Computed defect formation energy and maximum gap near the Fermi level for point defects in crystals that contain silicon

The following table gives defect formation energy and maximum gap near the Fermi level for 13 point defects in crystals that contain silicon. The values were obtained from r2SCAN calculations performed with GPAW 26.7.0.

| crystal | crystal structure | defect | defect formation energy (eV) | max. gap near the Fermi level (eV) |
|---|---|---|---|---|
| Si3SnO8 | C2 | Si vacancy (site 1 of 2), cell of 23 atoms | 16.4 | 2.1 |
| HfTi2Si3C6 | P31m | Ti vacancy, cell of 35 atoms | 7.9 | 0.4 |
| YScSi2O7 | C2 | Si interstitial, cell of 34 atoms | 5.3 | 2.2 |
| Si5SnC6 | C2 | C-on-Si antisite (site 1 of 3), cell of 36 atoms | 4.3 | 1.7 |
| Mg2SiSnN4 | Pc | Mg interstitial, cell of 33 atoms | 3.6 | 1.5 |
| SiGe3O8 | C2/m | H interstitial, cell of 37 atoms | 2.9 | 3.1 |
| Si2GeN4 | P2_1/m | Ge-on-Si antisite (site 1 of 2), cell of 28 atoms | 2.7 | 4.3 |
| Si5GeN8 | Pm | Ge-on-Si antisite (site 4 of 5), cell of 28 atoms | 2.6 | 4.6 |
| Si4SnC5 | Cm | C vacancy (site 3 of 5), cell of 29 atoms | 2.1 | 1.0 |
| Si3Ge3N8 | R-3m | Ge-on-Si antisite (4-fold site), cell of 28 atoms | 2.0 | 2.4 |
| SiGe3 | C2/m | Si-on-Ge antisite (next to 2 Ge and 2 Si), cell of 32 atoms | 0.0 | 0.7 |
| Si4Ge3Sn | Pmm2 | Ge-on-Sn antisite, cell of 32 atoms | -0.4 | 0.7 |
| Ge2SiN4 | P2_1/m | Si-on-Ge antisite (site 2 of 2), cell of 28 atoms | -2.5 | 3.5 |

The maximum gap near the Fermi level ranges from 0.4 eV for the Ti vacancy in HfTi2Si3C6 to 4.6 eV for the Ge-on-Si antisite in Si5GeN8. The maximum gap near the Fermi level and the defect formation energy of these crystals do not appear to be related in any systematic way. For the 5 crystals that contain nitrogen, the maximum gap near the Fermi level averages 3.3 eV. The remaining crystals average 1.5 eV. Only neutral defects are treated here, and the energies assume exchange of atoms with the pure elements.